I ran PBE calculations in Quantum ESPRESSO 7.5 for 8 crystals that contain iodine, and the table gives the resulting band gaps. I used structures that had been relaxed beforehand with r2SCAN. The mean atomic mass was derived from the formula rather than from the runs.

```
crystal	structure	mean atomic mass (u)	band gap (eV)
CsRbSiI5Br	Imm2	107	0.315
NaAsIN	R3m	60	0.323
CsSnI2Br	P4/mmm	117	0.330
Cs2SnI4BrCl	I4mm	112	0.436
CsPbIBr2	Amm2	125	1.464
NaIO4	I4_1/a	36	2.154
Cs2KSbI6	Fm-3m	119	2.357
CaI2	Pnnm	98	3.475
```

- The smallest band gap belonged to CsRbSiI5Br (0.315 eV) and the largest band gap to CaI2 (3.475 eV).
- The band gap did not follow the mean atomic mass in any clear way here.
- I split the table into the 4 crystals that contain bromine and the remainder. The mean band gap was 0.636 eV for the first group and 2.077 eV for the second.
- Similar mean atomic mass did not mean similar band gap here: CsSnI2Br and Cs2KSbI6 had 117 u and 119 u, but 0.330 eV and 2.357 eV.